Computed density, band gap and mean nearest-neighbour distance of crystals that contain lead

Using VASP 6.6.1 with r2SCAN, I obtained density, band gap and mean nearest-neighbour distance for 12 crystals that contain lead. These are listed in the table.

| crystal | density (g/cm³) | band gap (eV) | mean nearest-neighbour distance (Å) |
|---|---|---|---|
| Mg3PbSe4 (Pm-3m) | 5.318 | 0.0 | 2.8546 |
| Ag2GePbS4 (Ama2) | 5.686 | 1.7 | 2.3727 |
| Ge4SnPb (P2_1) | 6.199 | 0.0 | 2.5384 |
| CdPbSeS (I-4m2) | 7.136 | 0.3 | 2.7480 |
| Ba2TiPbO6 (Pmm2) | 7.175 | 0.6 | 2.1517 |
| MgPb (Pmma) | 7.521 | 0.0 | 3.2148 |
| ZnPb3Se4 (Pm-3m) | 7.654 | 0.0 | 3.0073 |
| ZrFePbBiO6 (Imm2) | 7.710 | 1.7 | 2.0355 |
| Hg2Pb3S5 (C2/m) | 8.038 | 0.4 | 2.7989 |
| SrHf2PbO6 (P-6m2) | 8.082 | 3.1 | 2.2274 |
| TiSnPb2O6 (R3m) | 8.586 | 3.0 | 2.0793 |
| PbO (P4_2/mmc) | 9.400 | 0.0 | 2.3867 |

I find the largest mean nearest-neighbour distance for MgPb (3.2148 Å) and the smallest for ZrFePbBiO6 (2.0355 Å). In most cases a larger mean nearest-neighbour distance goes along with a smaller band gap.

An exception is Hg2Pb3S5: its mean nearest-neighbour distance (2.7989 Å) is larger than that of PbO (2.3867 Å), yet its band gap (0.4 eV) is larger than that of PbO (0.0 eV). Ag2GePbS4 and PbO have nearly the same mean nearest-neighbour distance (2.3727 Å and 2.3867 Å), but clearly different band gaps: 1.7 eV and 0.0 eV.